This covers 8 crystals that contain chromium. For each one the table gives band gap, degree of spin polarisation near the Fermi level, volume per atom and net spin moment per atom, calculated with r2SCAN+rVV10 in the unnamed plane-wave code.

```
crystal     structure  band gap (eV)  degree of spin polarisation (%)  volume per atom (Å³)  net moment per atom (μB)
TaCrC2         P4/mmm            0.0                               23                 10.29                     0.617
Ti2CrSe2S4       P3m1            0.0                               58                 19.46                     0.241
CrTe2           P-3m1            0.0                               30                 26.00                     0.859
CrCuBr4          P2/m            0.0                               99                 24.21                     0.500
CrGa2S4         P-3m1            0.0                               77                 20.20                     0.550
CrIn2F4        I4/mmm            0.0                               36                 16.90                     0.526
Cr2AlN       P6_3/mmc            0.0                               16                 11.48                     1.121
Nb4CrCN4          R3m            0.0                                7                 10.48                     0.248
```

Of all these crystals, CrTe2 has the largest volume per atom and TaCrC2 the smallest. The values are 26.00 Å³ and 10.29 Å³. If you sort by degree of spin polarisation near the Fermi level, the volume per atom mostly rises along with it. A higher degree of spin polarisation near the Fermi level tends to mean a larger volume per atom. CrTe2 and Ti2CrSe2S4 are a counterexample. With 58 % against 30 %, Ti2CrSe2S4 has the higher degree of spin polarisation near the Fermi level. But its volume per atom is smaller: 19.46 Å³, against 26.00 Å³ for CrTe2.